# Crystals with the wurtzite structure: mean nearest-neighbour distance, elastic constant C44 and lattice parameter c from calculation

We calculated the mean nearest-neighbour distance, elastic constant C44 and lattice parameter c of 14 crystals with the wurtzite structure using MACE-MPA-0 as implemented in MACE 0.3.16. The table below collects the values.

| crystal | mean nearest-neighbour distance (Å) | C44 (GPa) | c (Å) |
|---|---|---|---|
| InBi | 2.94 | 11.53 | 7.898 |
| CdSe | 2.70 | 11.23 | 7.188 |
| AlSb | 2.69 | 22.46 | 7.167 |
| GeSn | 2.65 | 20.57 | 7.113 |
| AcN | 2.53 | 25.02 | 6.369 |
| ZnSe | 2.49 | 22.20 | 6.650 |
| MgS | 2.47 | 20.46 | 6.482 |
| SiGe | 2.42 | 41.86 | 6.512 |
| ZnS | 2.36 | 26.19 | 6.311 |
| CuCl | 2.34 | 8.82 | 6.380 |
| ZrC | 2.22 | 118.10 | 4.726 |
| GeC | 2.00 | 86.44 | 5.389 |
| BP | 1.97 | 81.37 | 5.333 |
| GaN | 1.96 | 83.62 | 5.250 |

Broadly, the crystals with the larger mean nearest-neighbour distances were also those with the larger lattice parameters c. The tendency did not hold for AcN and SiGe. Although AcN had the larger mean nearest-neighbour distance, 2.53 Å against 2.42 Å, its lattice parameter c was smaller (6.369 Å against 6.512 Å). At one end of the range was InBi, with a mean nearest-neighbour distance of 2.94 Å. At the other was GaN, with 1.96 Å.